## Calculated ionisation energy and band gap for films that contain zinc

Here we have 10 films that contain zinc, and the table gives their ionisation energy and band gap as we calculate them with HSE06 in the unnamed code.

```
crystal,crystal structure,film,ionisation energy (eV),band gap (eV)
Zn2BeTeSe2(11-20),P3m1,4.0 Å,6.38,3.619
ZnGeO3(100),Pnma,10.1 Å,7.65,3.369
ZnSe(11-20),R3m,6.0 Å,6.41,3.106
Zn2Cd2SeS3(11-20),R3m,6.0 Å,6.44,2.848
ZnAlPS(11-20),R3m,9.6 Å,6.34,2.564
Zn4CdTe4Se(100),Imm2,6.4 Å,5.86,2.559
Zn4CdTeSe4(010),Imm2,4.1 Å,5.53,2.382
Zn3Hg2Se5(100),Imm2,6.2 Å,6.09,2.169
Sr2ZnAsP(110),Cmc2_1,8.2 Å,3.34,1.611
MgZn2N2(10-11),P-3m1,10.2 Å,4.20,1.216
```

The table shows a clear tendency. Crystals whose ionisation energy is higher mostly have a band gap that is larger too. Not every pair follows it. Zn2Cd2SeS3(11-20) has an ionisation energy of 6.44 eV and Zn2BeTeSe2(11-20) one of 6.38 eV, but the band gap of Zn2Cd2SeS3(11-20) is 2.848 eV, which is smaller than the 3.619 eV of Zn2BeTeSe2(11-20). Zn2BeTeSe2(11-20) and ZnAlPS(11-20) have almost the same ionisation energy, 6.38 eV and 6.34 eV, but their band gap differs clearly: 3.619 eV against 2.564 eV. If we scan the band gap column, Zn2BeTeSe2(11-20) comes out on top and MgZn2N2(10-11) ends up at the bottom.